**The surface energy and band gap of films with (10-10) faces that contain cadmium**

Below are 13 films with (10-10) faces that contain cadmium with their surface energy and band gap, each calculated with PBEsol using GPAW.

```json
[
  {"crystal": "ZrCdN2(10-10)", "crystal structure": "R-3m", "film": "3.8 Å", "surface energy (J/m²)": 1.46, "band gap (eV)": 0.186},
  {"crystal": "CaCdPb(10-10)", "crystal structure": "P-62m", "film": "6.7 Å", "surface energy (J/m²)": 0.86, "band gap (eV)": 0.000},
  {"crystal": "Mg10CdPb(10-10)", "crystal structure": "P-62m", "film": "4.8 Å", "surface energy (J/m²)": 0.80, "band gap (eV)": 0.000},
  {"crystal": "AlCd(10-10)", "crystal structure": "R-3m", "film": "6.0 Å", "surface energy (J/m²)": 0.75, "band gap (eV)": 0.000},
  {"crystal": "Cd3Se2S(10-10)", "crystal structure": "P-3m1", "film": "10.2 Å", "surface energy (J/m²)": 0.63, "band gap (eV)": 0.000},
  {"crystal": "Cd(10-10)", "crystal structure": "hcp", "film": "15.2 Å", "surface energy (J/m²)": 0.56, "band gap (eV)": 0.000},
  {"crystal": "CdTe(10-10)", "crystal structure": "P3_121", "film": "17.0 Å", "surface energy (J/m²)": 0.49, "band gap (eV)": 0.533},
  {"crystal": "CdPb2SeS2(10-10)", "crystal structure": "P-3m1", "film": "14.2 Å", "surface energy (J/m²)": 0.44, "band gap (eV)": 0.750},
  {"crystal": "CdPbS2(10-10)", "crystal structure": "R-3m", "film": "4.6 Å", "surface energy (J/m²)": 0.39, "band gap (eV)": 1.341},
  {"crystal": "ZnBe3Cd2Te3Se3(10-10)", "crystal structure": "P31m", "film": "18.3 Å", "surface energy (J/m²)": 0.34, "band gap (eV)": 1.526},
  {"crystal": "CdSe(10-10)", "crystal structure": "wurtzite", "film": "3.7 Å", "surface energy (J/m²)": 0.27, "band gap (eV)": 1.713},
  {"crystal": "Cd3Hg3TeSe2S3(10-10)", "crystal structure": "P31m", "film": "12.8 Å", "surface energy (J/m²)": 0.24, "band gap (eV)": 0.781},
  {"crystal": "CsCdBr3(10-10)", "crystal structure": "P6_3/mmc", "film": "13.2 Å", "surface energy (J/m²)": 0.08, "band gap (eV)": 3.039}
]
```

Of all the crystals listed, ZrCdN2(10-10) has the highest surface energy (1.46 J/m²) and CsCdBr3(10-10) the lowest (0.08 J/m²). As a rule, the band gap is smaller where the surface energy is higher, with some exceptions. Compare ZrCdN2(10-10) and AlCd(10-10). The surface energy is higher for ZrCdN2(10-10) (1.46 J/m² against 0.75 J/m²), but the band gap of ZrCdN2(10-10) is larger (0.186 eV against 0.000 eV), contrary to the trend. A second exception is ZnBe3Cd2Te3Se3(10-10) against Cd3Hg3TeSe2S3(10-10): ZnBe3Cd2Te3Se3(10-10) has the higher surface energy (0.34 J/m² against 0.24 J/m²), yet its band gap of 1.526 eV is larger than the 0.781 eV of Cd3Hg3TeSe2S3(10-10).